# Table of Fermi velocity, product of resistivity and mean free path, electron–phonon coupling constant and phonon-limited resistivity at 300 K for crystals of two elements

The values in this table are calculated Fermi velocity, product of resistivity and mean free path, electron–phonon coupling constant and phonon-limited resistivity at 300 K for 6 crystals of two elements, obtained with PBEsol as implemented in the unnamed code.

```
crystal          mean Fermi velocity (×10⁵ m/s)  resistivity × mean free path (×10⁻¹⁶ Ω m²)  electron–phonon coupling λ  resistivity from phonons at 300 K (μΩ cm)
TiN (NiAs type)                             4.1                                      10.273                        0.37                                       18.5
TaPd2 (Immm)                                5.3                                       9.155                        0.44                                       14.3
PdPt (R-3m)                                 3.5                                       4.168                        0.39                                        8.4
AuPd (R-3m)                                 4.8                                       8.951                        0.14                                        3.7
AgPd (R-3m)                                 6.7                                       8.836                        0.13                                        2.8
CuPd (R-3m)                                 6.2                                       8.001                        0.12                                        2.7
```

Of all entries, TiN has the largest product of resistivity and mean free path (10.273 ×10⁻¹⁶ Ω m²) and PdPt the smallest (4.168 ×10⁻¹⁶ Ω m²). Across the table, the product of resistivity and mean free path tends to be larger in crystals whose phonon-limited resistivity at 300 K is higher.

Compare PdPt and AgPd: the phonon-limited resistivity at 300 K is 8.4 μΩ cm for PdPt and 2.8 μΩ cm for AgPd, while the product of resistivity and mean free path is 4.168 ×10⁻¹⁶ Ω m² and 8.836 ×10⁻¹⁶ Ω m². So the crystal with the higher phonon-limited resistivity at 300 K here has the smaller product of resistivity and mean free path. The series CuPd 8.001 ×10⁻¹⁶ Ω m², AgPd 8.836 ×10⁻¹⁶ Ω m², AuPd 8.951 ×10⁻¹⁶ Ω m² shows the product of resistivity and mean free path rising at every step down the group.